Listed below are 10 crystals of three elements with their minimum direct gap and volume per atom, calculated in VASP at the rev-vdW-DF2 level.

```
crystal  structure  minimum direct gap (eV)  volume per atom (Å³)
MgPbF4      Pmn2_1                     4.69                  13.1
WO2F2       Pmc2_1                     3.02                  19.5
AlB2N3    P6_3/mcm                     2.99                  11.0
Mo2SeS3       C2/m                     1.41                  18.6
WMo3O8        Pmm2                     1.37                  11.5
ReNCl4          I4                     1.04                  22.4
Pb8SeS7       Fmm2                     1.03                  26.3
Hf2TiS6      P-31m                     0.99                  20.9
SnPbTe2       Amm2                     0.66                  32.9
SrGeS3         R3m                     0.48                  22.2
```

The minimum direct gap ranges from 0.48 eV for SrGeS3 to 4.69 eV for MgPbF4. The minimum direct gap and the volume per atom tend to move in opposite directions: where the minimum direct gap is larger, the volume per atom is mostly smaller.

WO2F2 and WMo3O8 depart from this tendency. The minimum direct gap of WO2F2 is larger (3.02 eV against 1.37 eV), but its volume per atom is larger (19.5 Å³ against 11.5 Å³). A mean minimum direct gap of 0.98 eV is found for the 4 crystals that contain sulfur, compared with 2.29 eV for the rest.